Using VASP 6.6.1 with r2SCAN, we calculated the effective electron mass and formation energy of 12 crystals that contain germanium. The results are tabulated here.

| crystal | structure | electron mass (mₑ) | formation energy (eV/atom) |
|---|---|---|---|
| Si10GeSn | Pm | 0.26 | 0.049 |
| Si3GeC2 | Cmc2_1 | 0.31 | 0.034 |
| BeCdGe2As4 | I-4 | 0.21 | -0.163 |
| ZnGeP2 | I-42d | 0.36 | -0.286 |
| Ge2SnS6 | C2 | 0.47 | -0.343 |
| Al2GeSe | I-42d | 0.34 | -0.437 |
| Ge2Bi2O7 | Fd-3m | 0.55 | -1.580 |
| La3AgGeS7 | P6_3 | 1.01 | -1.783 |
| HfSiGeSnO8 | I-4 | 0.39 | -2.594 |
| ZrGeO4 | P2_1 | 0.58 | -2.706 |
| ZrHfGe2O8 | P2 | 0.50 | -2.749 |
| LuYSiGeO7 | P1 | 0.46 | -3.194 |

Among all entries, La3AgGeS7 has the largest effective electron mass at 1.01 mₑ, while BeCdGe2As4 has the smallest at 0.21 mₑ. The data show a tendency for effective electron mass to be smaller where formation energy is higher. Compared with LuYSiGeO7, La3AgGeS7 has a higher formation energy (-1.783 eV/atom versus -3.194 eV/atom) and yet a larger effective electron mass (1.01 mₑ versus 0.46 mₑ).